The table lists 13 crystals of space group P4/mmm together with their Fermi velocity and net spin moment per atom, calculated with LDA (VWN) in FLEUR MaX-R8.1. The structures used here are those obtained earlier by relaxation with PBEsol.

| crystal | mean Fermi velocity (×10⁵ m/s) | net moment per atom (μB) |
|---|---|---|
| MnZn2Au | 5.28 | 0.65 |
| Al2CoPt | 4.32 | 0.14 |
| MnPt | 4.23 | 2.08 |
| Zn2CoAu | 4.06 | 0.00 |
| LaMnCu2 | 4.02 | 0.95 |
| CoPt | 3.83 | 1.08 |
| CoSi | 3.11 | 0.14 |
| MnCo | 3.07 | 0.23 |
| Co2SiGe | 2.73 | 0.24 |
| CoAg | 2.62 | 0.85 |
| NiAg | 2.51 | 0.13 |
| NbCo2Ni | 2.26 | 0.16 |
| Co2AuSn | 1.89 | 0.29 |

For the crystals in the table, the Fermi velocity does not follow the net spin moment per atom in any evident way. Of all crystals listed, MnPt has the largest net spin moment per atom (2.08 μB) and Zn2CoAu the smallest (0.00 μB). A mean net spin moment per atom of 1.10 μB is found for the 3 crystals that contain platinum, and one of 0.36 μB for the rest.